I ran r2SCAN calculations in GPAW for 8 crystals of space group I-42d, and the table collects the resulting band gaps. The average atomic mass is just a consequence of the composition, so it is not an output of the calculations.

```
crystal  mean atomic mass (u)  band gap (eV)
CdGeN2                   53.3            1.2
AlAgSe2                  73.2            1.8
AlAgS2                   49.7            2.5
Ge2SiN4                  32.8            3.2
Tl2GeTe                 152.2            0.0
GeSnN2                   54.8            0.0
AlAgTe2                  97.5            1.7
Hg2TeS                  140.2            0.0
```

In AlAgS2 2.5 eV, AlAgSe2 1.8 eV, AlAgTe2 1.7 eV, where only one element moves down its group, the band gap goes down at each step. The band gap and the mean atomic mass broadly run in opposite directions here. A larger band gap usually means a lower mean atomic mass, though not in every case.

An example that does not fit is AlAgSe2 against CdGeN2: 1.8 eV against 1.2 eV in band gap, but 73.2 u against 53.3 u in mean atomic mass, so the mean atomic mass of AlAgSe2 is higher. Among the crystals, 3 contain tellurium. Their average band gap is 0.6 eV, against 1.7 eV for the rest of the table.